For 10 crystals with the rutile structure I computed the lattice parameter a, transverse speed of sound and bulk modulus with PBEsol in the unnamed code. The table gives the results.

| crystal | a (Å) | transverse speed of sound (km/s) | bulk modulus (GPa) |
|---|---|---|---|
| SiO2 | 4.195 | 7.031 | 291 |
| CoF2 | 4.616 | 2.654 | 118 |
| NbO2 | 4.923 | 4.104 | 254 |
| NiF2 | 4.634 | 2.929 | 126 |
| Ti2N | 4.903 | 5.015 | 220 |
| TiO2 | 4.591 | 5.118 | 228 |
| GeO2 | 4.428 | 4.637 | 229 |
| FeF2 | 4.638 | 2.757 | 109 |
| ZnF2 | 4.718 | 2.695 | 110 |
| MnF2 | 4.854 | 2.616 | 94 |

Most crystals with a higher transverse speed of sound also have a higher bulk modulus. An exception to this tendency: Ti2N has a transverse speed of sound of 5.015 km/s, above the 4.104 km/s of NbO2, but its bulk modulus (220 GPa) is lower than that of NbO2 (254 GPa).

FeF2 likewise does not follow the tendency when compared with CoF2. Its transverse speed of sound is higher (2.757 km/s versus 2.654 km/s), but its bulk modulus is lower (109 GPa versus 118 GPa). The highest bulk modulus I found is that of SiO2 (291 GPa). The lowest bulk modulus is that of MnF2 (94 GPa). For the 5 crystals that contain fluorine, the bulk modulus averages 111 GPa, while the others average 244 GPa.